We calculated the band gap and maximum zone-centre phonon frequency without LO shift of 7 crystals that contain strontium with r2SCAN, using VASP, and collect the results in the table below. The mean atomic mass is included for reference and is fixed by the formula, independent of the calculations.

| crystal | structure | mean atomic mass (u) | band gap (eV) | max. phonon at Γ, no LO shift (cm⁻¹) |
|---|---|---|---|---|
| SrAuBi | P6_3/mmc | 164.5 | 0.00 | 123.62 |
| Sr2ZrO4 | I4/mmm | 47.2 | 3.75 | 596.55 |
| SrAs2C | R-3m | 62.4 | 1.02 | 1151.65 |
| SrP2 | I4/mmm | 49.9 | 0.00 | 612.91 |
| SrH2 | fluorite | 29.9 | 1.21 | 884.19 |
| SrInSn | P6_3/mmc | 107.0 | 0.00 | 165.06 |
| SrHfN2 | R-3m | 73.5 | 0.63 | 618.72 |

A higher mean atomic mass is, for most of the crystals, accompanied by a smaller band gap. For SrHfN2 and SrP2 the trend is reversed: SrHfN2 has the higher mean atomic mass of the two (73.5 u against 49.9 u), while its band gap is larger (0.63 eV against 0.00 eV).